Below are shear modulus, bulk modulus and longitudinal speed of sound for 11 crystals of three elements. They come from calculations with PBEsol, carried out in VASP 6.6.1.

| crystal | structure | shear modulus (GPa) | bulk modulus (GPa) | longitudinal speed of sound (km/s) |
|---|---|---|---|---|
| K4ZnAs2 | R-3m | 7.93 | 16.6 | 3.31 |
| CdHg2Te3 | I-4m2 | 13.87 | 41.7 | 2.89 |
| CsLiS | P4/nmm | 15.15 | 22.5 | 3.35 |
| LiInO2 | P4_12_12 | 21.89 | 67.0 | 4.51 |
| MgAl2Se4 | spinel | 27.53 | 67.8 | 4.97 |
| CuAsS | Pnma | 31.33 | 79.2 | 4.93 |
| SiGe2Pb | Pmm2 | 31.88 | 55.9 | 4.02 |
| Cd4S3O | Pm-3m | 39.21 | 91.9 | 4.75 |
| Sc3MnS4 | Pm-3m | 54.88 | 102.6 | 6.70 |
| Ga2PN | P-4m2 | 66.17 | 118.1 | 6.44 |
| Sc3TlN | Pm-3m | 87.79 | 116.4 | 5.86 |

There is a tendency for bulk modulus and longitudinal speed of sound to go up together, with some exceptions. For Cd4S3O and MgAl2Se4 the order is different: Cd4S3O has the higher bulk modulus (91.9 GPa versus 67.8 GPa), while its longitudinal speed of sound (4.75 km/s) is lower than that of MgAl2Se4 (4.97 km/s). Of all entries, Sc3MnS4 shows the highest longitudinal speed of sound (6.70 km/s) and CdHg2Te3 the lowest (2.89 km/s).